Films that contain ruthenium: mean nearest-neighbour distance, density of states near the Fermi level and work function

The table covers 14 films that contain ruthenium. For each one it lists the mean nearest-neighbour distance, density of states near the Fermi level and work function, as calculated in Quantum ESPRESSO 7.5 with PBE.

```
crystal         crystal structure                    film  mean nearest-neighbour distance (Å)  DOS within 0.2 eV of the Fermi level (states/eV per atom)  work function (eV)
CuRu(0001)                      –  8 Å, Ru at the surface                                2.523                                                      1.394               5.515
RhRu3(001)                   Cmcm                   8.6 Å                                2.595                                                      1.208               5.070
PtRu2(010)                   Immm                   7.6 Å                                2.621                                                      1.472               4.975
RuRe(10-10)                 P-3m1                   4.8 Å                                2.618                                                      1.241               4.764
Rh4Ru3(100)                  C2/m                  13.4 Å                                2.627                                                      1.342               4.713
AlRu(110)               CsCl type                  12.7 Å                                2.590                                                      0.949               4.701
TaAlRu2(110)               P4/mmm                   4.4 Å                                2.576                                                      0.926               4.629
RuWN(100)                  P4/nmm                   4.2 Å                                2.013                                                      0.704               4.627
TiAlNiRu(110)                P4mm                   6.5 Å                                2.520                                                      0.501               4.561
RuO2(001)                  rutile                   9.4 Å                                1.906                                                      0.464               4.457
CuRu3(11-20)                P-6m2                   8.1 Å                                2.552                                                      1.190               4.346
Ta2NbRu3(110)              P4/mmm                   4.3 Å                                2.593                                                      1.177               4.345
BaCuRuAs2(100)              I-4m2                   4.1 Å                                2.519                                                      0.698               4.191
Ta4NiRu(100)                 I422                   9.4 Å                                2.580                                                      1.153               4.008
```

In most cases, going to a crystal with a larger mean nearest-neighbour distance also brings a higher density of states near the Fermi level. Ta2NbRu3(110) and CuRu(0001) run against this: Ta2NbRu3(110) has the larger mean nearest-neighbour distance (2.593 Å against 2.523 Å), yet its density of states near the Fermi level is lower (1.177 states/eV per atom against 1.394 states/eV per atom). With 2.523 Å and 2.519 Å, CuRu(0001) and BaCuRuAs2(100) are almost equal in mean nearest-neighbour distance, yet the density of states near the Fermi level is 1.394 states/eV per atom for CuRu(0001) and 0.698 states/eV per atom for BaCuRuAs2(100).